The table lists the volume per atom and formation energy of 13 crystals that contain silicon. All values were calculated with SevenNet-0+D3(BJ) in SevenNet 0.13.0.

```
crystal,structure,volume per atom (Å³),formation energy (eV/atom)
ZrSiO4,Imm2,24.1,-2.9406
TiSi3O8,P3,17.4,-2.8609
Ag2Si2O5,P2,14.6,-1.8543
SiSnCO6,P2,13.5,-1.6834
SiGeO4,P2,13.2,-2.2689
SiGeN2O,Cc,12.8,-1.2017
YScSiGeO7,P1,12.8,-2.9858
Si3GeN4O2,P1,12.3,-1.4770
LaTaSi2O8,I-4m2,11.9,-2.9317
HfTiSi2O8,I-4m2,10.4,-3.0663
SiC,R3m,10.3,-0.3276
In4Si3GeO14,R-3m,10.0,-2.1381
SiGe2SnO8,Cmm2,9.8,-1.9603
```

The formation energy ranges from -3.0663 eV/atom for HfTiSi2O8 to -0.3276 eV/atom for SiC. Knowing the formation energy of a crystal in this table says little about its volume per atom. ZrSiO4 and LaTaSi2O8 have nearly the same formation energy, at -2.9406 eV/atom and -2.9317 eV/atom. Their volume per atom differs clearly, at 24.1 Å³ and 11.9 Å³.